**Table of volume per atom and density for crystals of space group P6/mmm**

For 18 crystals of space group P6/mmm, the volume per atom and density were calculated with SevenNet-l3i5, using SevenNet, and are listed below. The mean atomic mass is taken from the formula, not calculated.

| crystal | volume per atom (Å³) | mean atomic mass (u) | density (g/cm³) |
|---|---|---|---|
| MgB2 | 9.6 | 15.3 | 2.643 |
| CsC8 | 14.5 | 25.4 | 2.905 |
| BaAsP | 27.8 | 81.1 | 4.850 |
| NbAl2 | 16.3 | 49.0 | 4.978 |
| FeSi | 13.2 | 42.0 | 5.275 |
| CrB2 | 7.7 | 24.5 | 5.315 |
| LiCu2 | 12.8 | 44.7 | 5.798 |
| MgCu2 | 14.4 | 50.5 | 5.820 |
| Sn | 28.7 | 118.7 | 6.872 |
| FeGe | 14.4 | 64.2 | 7.406 |
| YRu3Si2 | 16.3 | 74.7 | 7.626 |
| FeSn | 18.0 | 87.3 | 8.037 |
| LaNi5 | 14.2 | 72.1 | 8.403 |
| HfCo6Ge6 | 13.2 | 74.5 | 9.359 |
| TaB2 | 9.3 | 67.5 | 12.113 |
| LuYIr6B4 | 13.5 | 121.7 | 14.923 |
| CaPt5 | 18.6 | 169.2 | 15.090 |
| NdPt5 | 18.9 | 186.6 | 16.422 |

The volume per atom is largest for Sn, at 28.7 Å³, and smallest for CrB2, at 7.7 Å³. Ordering the crystals by mean atomic mass shows that the volume per atom is generally larger where the mean atomic mass is higher.

TaB2 and CsC8 depart from this tendency. The mean atomic mass of TaB2 is higher (67.5 u against 25.4 u), but its volume per atom is smaller (9.3 Å³ against 14.5 Å³). The mean volume per atom is 10.0 Å³ among the 4 crystals that contain boron and 17.2 Å³ among the others.